# Results for point defects in crystals that contain zinc: substitution energy, density of states near the Fermi level and distance to the site's neighbours

For 9 point defects in crystals that contain zinc, the substitution energy, density of states near the Fermi level and distance to the site's neighbours were calculated with PBEsol. The calculations were performed with VASP, and the results are collected in the table.

| crystal | crystal structure | defect | substitution energy (eV) | DOS within 0.4 eV of the Fermi level (states/eV per atom) | mean distance to neighbours (Å) |
|---|---|---|---|---|---|
| Ti3Zn3N | Fd-3m | C-doped, cell of 28 atoms | 2.20 | 0.72 | 2.12 |
| LaZnNi | P-62m | Fe-doped, cell of 27 atoms | 1.15 | 0.72 | 2.54 |
| ZnNiSb | half-Heusler | Ag-doped, cell of 24 atoms | 1.10 | 0.34 | 2.69 |
| ZnAl2 | P-3m1 | In-doped, cell of 24 atoms | 0.73 | 0.38 | 2.90 |
| MgZnAg6 | P4/mmm | Cd-doped, cell of 32 atoms | 0.48 | 0.28 | 2.89 |
| Zn2Al3 | Immm | Hg-doped, cell of 35 atoms | 0.35 | 0.35 | 2.88 |
| ZrZnNi4 | F-43m | Sc-doped, cell of 24 atoms | 0.07 | 0.67 | 2.80 |
| Zn7Mo | Fm-3m | Ag-doped, cell of 32 atoms | -0.19 | 0.26 | 2.73 |
| ZnSiBiAs | R3m | S-doped, cell of 28 atoms | -0.37 | 0.13 | 2.40 |

Where the density of states near the Fermi level is higher, the substitution energy is mostly higher too. One deviation from the trend is found when Sc-doped ZrZnNi4 is compared with Ag-doped ZnNiSb: with a higher density of states near the Fermi level (0.67 states/eV per atom against 0.34 states/eV per atom), Sc-doped ZrZnNi4 nevertheless has a substitution energy that is lower (0.07 eV against 1.10 eV). The substitution energy ranges from -0.37 eV for S-doped ZnSiBiAs to 2.20 eV for C-doped Ti3Zn3N.

All defects were treated as neutral. Their energies are given for exchange of atoms with the pure elements.